For 11 silicon vacancies, the defect formation energy, maximum shift of a host atom and outward shift of the neighbours were calculated with PBEsol in VASP, and the table gathers the results.

```
crystal     crystal structure                                                      defect  defect formation energy (eV)  max. shift of a host atom (Å)  mean outward shift of neighbours (Å)
Co3NiSi8                 Cmmm        Si vacancy (next to 2 Co and 2 Ni), cell of 23 atoms                          2.67                            0.0                                 0.008
CoNi2Si6                P-3m1        Si vacancy (next to 1 Co and 3 Ni), cell of 35 atoms                          1.86                            0.1                                 0.054
HfTiSi4                  Amm2                  Si vacancy (site 3 of 4), cell of 29 atoms                          1.61                            0.1                                -0.017
TaSiAs                 P4/nmm                                Si vacancy, cell of 23 atoms                          2.29                            0.1                                -0.028
PdPt7Si7Ge                 Pm                  Si vacancy (site 4 of 5), cell of 31 atoms                          1.19                            0.1                                -0.005
Si3GeO8                  Cmmm                  Si vacancy (site 1 of 2), cell of 23 atoms                         14.21                            0.2                                 0.115
TiTaSi4                  Amm2                  Si vacancy (site 4 of 4), cell of 29 atoms                          0.41                            0.2                                -0.039
Si5GeN8                    Pm                  Si vacancy (site 3 of 5), cell of 27 atoms                         11.78                            0.2                                 0.150
Si3SnO8                  Cmmm                  Si vacancy (site 1 of 2), cell of 23 atoms                         13.38                            0.3                                 0.150
Cd3Os4Si3                C2/m  Si vacancy (next to 2 Cd, 5 Os and 5 Si), cell of 29 atoms                          2.65                            0.3                                -0.070
CaSi2                    R-3m                  Si vacancy (site 1 of 2), cell of 23 atoms                          0.16                            0.5                                -0.429
```

Where the outward shift of the neighbours is larger, the defect formation energy is usually higher too. One pair that goes against it is the Si vacancy in PdPt7Si7Ge and the Si vacancy in Cd3Os4Si3. Although the Si vacancy in PdPt7Si7Ge has the larger outward shift of the neighbours, -0.005 Å compared with -0.070 Å, its defect formation energy of 1.19 eV is lower than the 2.65 eV of the Si vacancy in Cd3Os4Si3.

The defect energies are for neutral defects, with atoms exchanged with the pure elements.